## Point defects in crystals that contain germanium: calculated maximum atomic spin moment and gap between filled and empty levels

Gathered in the table are 14 point defects in crystals that contain germanium, together with their maximum atomic spin moment and gap between filled and empty levels as calculated with the unnamed code using HSE06. All crystals were first relaxed at the r2SCAN level, and these structures were then used throughout.

| crystal | crystal structure | defect | max. spin moment of an atom (μB) | gap between filled and empty levels (eV) |
|---|---|---|---|---|
| GeTe | R3m | 12.5% Cr | 4.056 | 0.00 |
| CuGeF6 | P-1 | Cu vacancy, cell of 31 atoms | 1.316 | 0.05 |
| Mg2HfGeO6 | R3 | Ga-doped, cell of 40 atoms | 0.141 | 0.21 |
| MgGeP2 | I-42d | Ag-doped, cell of 40 atoms | 0.136 | 0.22 |
| BaGeB2O6 | R-3 | Al-doped, cell of 70 atoms | 0.095 | 0.48 |
| ZnGeN2 | Pna2_1 | Ag-doped, cell of 32 atoms | 0.305 | 0.53 |
| Si3GeO8 | C2 | Al-doped, cell of 48 atoms | 0.217 | 0.62 |
| GeNi2O4 | spinel | Cl-doped, cell of 56 atoms | 1.741 | 1.02 |
| Hf3Ge3N8 | Imm2 | C-doped, cell of 28 atoms | 0.400 | 1.21 |
| GeBi2O5 | Cmc2_1 | Sb-doped, cell of 32 atoms | 0.209 | 1.32 |
| Ge3N4 | P6_3/m | 8.33% Ag | 0.614 | 1.34 |
| Cu2GeO4 | I4_1/amd | S-doped, cell of 28 atoms | 0.762 | 2.43 |
| MgSc2GeO6 | P2_1/c | N-doped, cell of 40 atoms | 0.612 | 2.97 |
| GeSn3O8 | C2/m | V-doped, cell of 48 atoms | 0.823 | 3.10 |

The largest gap between filled and empty levels in the set belongs to V-doped GeSn3O8 (3.10 eV), and the smallest to GeTe with 12.5% Cr (0.00 eV). The maximum atomic spin moments do not follow the gaps between filled and empty levels in any recognisable way across these crystals.